Calculated electron affinity, ionisation energy and band gap of films with (110) faces

This section collects electron affinity, ionisation energy and band gap for 10 films with (110) faces. The values are results of LDA calculations carried out with GPAW.

| crystal | crystal structure | film | electron affinity (eV) | ionisation energy (eV) | band gap (eV) |
|---|---|---|---|---|---|
| LiCl(110) | rock salt | 16.1 Å | 1.7 | 6.8 | 5.045 |
| RbKCl2(110) | P4/mmm | 9.4 Å | 1.5 | 6.3 | 4.822 |
| BeSe(110) | zinc blende | 5.4 Å | 4.6 | 6.2 | 1.637 |
| Sn(110) | diamond | 4.7 Å, H-capped | 3.7 | 5.0 | 1.318 |
| AgInTe2(110) | I-42d | 9.0 Å | 4.3 | 5.3 | 1.006 |
| InAlN2(110) | I-42d | 8.2 Å | 4.5 | 5.5 | 0.974 |
| K2Se3(110) | Cmc2_1 | 17.9 Å | 3.7 | 4.4 | 0.772 |
| Cd2SeS(110) | P4/mmm | 5.5 Å | 4.9 | 5.4 | 0.525 |
| AlSb(110) | zinc blende | 10.8 Å | 4.6 | 5.0 | 0.477 |
| GaAs(110) | Pa-3 | 12.2 Å | 4.6 | 4.8 | 0.187 |

Of all entries, K2Se3(110) shows the lowest ionisation energy, 4.4 eV, and LiCl(110) the highest, 6.8 eV. When the crystals are compared pairwise, the one with the higher ionisation energy mostly has the larger band gap too. Against this trend, Cd2SeS(110) has a higher ionisation energy than Sn(110) (5.4 eV versus 5.0 eV), and still the band gap of Cd2SeS(110) is smaller: 0.525 eV against 1.318 eV.